For 11 crystals that contain scandium we have calculated the mean nearest-neighbour distance, band gap and density with AM05, using VASP 6.6.1, and the results are collected in the following table. One column stands apart: the mean atomic mass is fixed by the formula and is not a result of the calculations.

| crystal | structure | mean nearest-neighbour distance (Å) | mean atomic mass (u) | band gap (eV) | density (g/cm³) |
|---|---|---|---|---|---|
| Sc3GaN4 | R-3m | 2.1974 | 32.6 | 0.4 | 5.0 |
| ScVO4 | I4_1/amd | 1.7803 | 26.6 | 2.5 | 3.8 |
| Sc3InN4 | R-3m | 2.2460 | 38.2 | 0.6 | 5.5 |
| ScAlBN3 | P3m1 | 1.7632 | 20.8 | 2.7 | 3.4 |
| Sc2GaN3 | Cmc2_1 | 2.0014 | 33.6 | 0.9 | 4.5 |
| NaLiSc2Te4 | P4/mmm | 2.8978 | 78.8 | 0.0 | 5.1 |
| ScIrSi3 | I4mm | 2.4326 | 64.3 | 0.0 | 6.7 |
| Sc3Al3Ga2Pt | P-62m | 2.6536 | 61.1 | 0.0 | 5.9 |
| NaLiSc2S4 | P4/mmm | 2.5440 | 31.0 | 0.0 | 2.9 |
| Sc2AlC2 | I4/mmm | 2.0758 | 28.2 | 0.0 | 3.5 |
| ScAg | CsCl type | 2.9341 | 76.4 | 0.0 | 6.5 |

On the whole, the density is higher where the mean atomic mass is higher. This is a tendency, not a strict law. Exceptions exist, and NaLiSc2Te4 and ScIrSi3 provide one. Although NaLiSc2Te4 has the higher mean atomic mass of the two, 78.8 u against 64.3 u, its density of 5.1 g/cm³ is lower than that of ScIrSi3, 6.7 g/cm³. One might expect NaLiSc2Te4, with its heavier atoms, to be the denser crystal. It is the less dense one because its volume per atom is 25.65 Å³, against 15.97 Å³ for ScIrSi3, and density is mean atomic mass divided by this volume. The comparison of NaLiSc2S4 with ScVO4 likewise runs against the trend. The mean atomic mass of NaLiSc2S4 is higher (31.0 u versus 26.6 u), but its density of 2.9 g/cm³ is lower than the 3.8 g/cm³ of ScVO4. Density is the mean atomic mass divided by the volume per atom. The atoms of NaLiSc2S4 are heavier than those of ScVO4, but they also occupy more room, 17.87 Å³ against 11.76 Å³, and by enough to make NaLiSc2S4 the less dense crystal. The density spans a range from 2.9 g/cm³ for NaLiSc2S4 up to 6.7 g/cm³ for ScIrSi3.